## Table of surface energy, electron affinity, band gap and ionisation energy for films that contain tellurium

The data set covers 12 films that contain tellurium. For each of them the surface energy, electron affinity, band gap and ionisation energy were calculated in VASP with PBEsol, and the results are listed in the table.

\begin{tabular}{lrrrrrr}
\hline
crystal & crystal structure & film & surface energy (J/m²) & electron affinity (eV) & band gap (eV) & ionisation energy (eV) \\
\hline
Zn2Te3O8(001) & C2/c & 5.8 Å & 0.42 & 2.54 & 3.31 & 5.853 \\
ZnCd2Te3(100) & I-4m2 & 4.5 Å & 0.25 & 3.31 & 1.99 & 5.298 \\
MgCdTe2(11-20) & P3m1 & 6.9 Å & 0.31 & 3.46 & 2.18 & 5.637 \\
Zn5TeSe3S(010) & Imm2 & 6.0 Å & 0.42 & 3.75 & 1.49 & 5.238 \\
Zn3Te2Se(100) & Imm2 & 6.3 Å & 0.37 & 3.77 & 1.59 & 5.353 \\
ZnSnTeSe(11-20) & R3m & 10.2 Å & 0.20 & 3.81 & 1.01 & 4.827 \\
CdTe(110) & zinc blende & 9.2 Å & 0.27 & 3.82 & 1.45 & 5.271 \\
Zn2Cd2TeS3(11-20) & P3m1 & 8.1 Å & 0.18 & 3.90 & 1.54 & 5.434 \\
NaLaTe2(10-10) & R-3m & 5.3 Å & 0.52 & 4.00 & 0.54 & 4.542 \\
Ge2TeSe(11-20) & R3m & 8.1 Å & 0.32 & 4.15 & 0.57 & 4.723 \\
Ge3Te2S(010) & Cm & 6.1 Å & 0.43 & 4.28 & 0.45 & 4.737 \\
Sc2GeTe4(100) & I-4m2 & 11.7 Å & 0.30 & 4.39 & 0.46 & 4.848 \\
\hline
\end{tabular}

The band gap ranges from 0.45 eV for Ge3Te2S(010) up to 3.31 eV for Zn2Te3O8(001). As a rule, though not without exceptions, the crystals whose electron affinity is larger are those whose band gap is smaller. An example that runs the other way is Zn2Cd2TeS3(11-20), whose electron affinity of 3.90 eV is larger than the 3.81 eV of ZnSnTeSe(11-20), while its band gap, 1.54 eV, is larger than the 1.01 eV found for ZnSnTeSe(11-20). The mean band gap is 0.49 eV among the 3 crystals that contain germanium and 1.68 eV among the rest.